Computed band gap, mean nearest-neighbour distance, ionisation energy and surface energy for films with (11-20) faces that contain tellurium

We calculate band gap, mean nearest-neighbour distance, ionisation energy and surface energy for 11 films with (11-20) faces that contain tellurium with LDA, running SIESTA 5.4.2, and list the results below.

```
crystal          crystal structure    film  band gap (eV)  mean nearest-neighbour distance (Å)  ionisation energy (eV)  surface energy (J/m²)
Pb2TeSe(11-20)                R-3m   4.4 Å            1.3                               2.8810                     4.9                  0.379
GeTe(11-20)                    R3m  16.9 Å            0.6                               2.7955                     4.9                  0.453
MgCdTe2(11-20)                P3m1  11.4 Å            2.0                               2.7525                     5.7                  0.381
MgPbTeSe(11-20)                R3m   6.4 Å            0.4                               2.7441                     4.6                  0.704
GeSnTeSe(11-20)                R3m   4.2 Å            0.8                               2.6792                     4.8                  0.397
Cd2TeSe(11-20)                P3m1   4.4 Å            2.4                               2.6116                     5.9                  0.341
ZnHgTeSe(11-20)               P3m1   6.4 Å            1.8                               2.5238                     5.5                  0.306
Ge2TeS(11-20)                  R3m   6.0 Å            0.6                               2.4995                     4.9                  0.558
NiPtTe2(11-20)                 R3m   3.9 Å            0.2                               2.4857                     5.2                  0.942
MgCdTeS(11-20)                 R3m   4.3 Å            2.7                               2.4834                     6.1                  0.413
Zn2TeSe(11-20)                 R3m   8.3 Å            1.9                               2.4616                     5.7                  0.454
```

We see a general tendency for a higher ionisation energy to go with a larger band gap. Compare NiPtTe2(11-20) with GeSnTeSe(11-20): the ionisation energy of NiPtTe2(11-20) is higher (5.2 eV against 4.8 eV), and still its band gap is smaller, at 0.2 eV against 0.8 eV. Among these crystals, MgCdTeS(11-20) shows the largest band gap (2.7 eV), while NiPtTe2(11-20) shows the smallest (0.2 eV). Among these crystals, 3 contain cadmium. Their band gap averages 2.4 eV, while the rest average 0.9 eV.